Using Quantum ESPRESSO with AM05, the net spin moments per atom were calculated for 12 crystals of two elements. The table shows the results. The crystal structures were relaxed beforehand with PBEsol, a different method from the one used for these values. Only the formula is needed for the mean atomic mass, so it does not depend on the calculations.

| crystal | net moment per atom (μB) | mean atomic mass (u) |
|---|---|---|
| VO2 (fluorite) | 0.333 | 28 |
| VO2 (C2/m) | 0.333 | 28 |
| VO2 (rutile) | 0.322 | 28 |
| VO2 (P4_2/mnm) | 0.323 | 28 |
| CoH (rock salt) | 0.595 | 30 |
| Fe3N4 (Fd-3m) | 0.390 | 32 |
| Fe3O4 (Fd-3m) | 0.571 | 33 |
| CoO (rock salt) | 1.427 | 37 |
| TiP (WC type) | 0.305 | 39 |
| TiP (P6_3/mmc) | 0.000 | 39 |
| Fe3Co5 (Pm) | 1.952 | 58 |
| CoPd (R-3m) | 0.000 | 83 |

Comparing the net spin moment per atom with the mean atomic mass does not reveal any clear pattern here.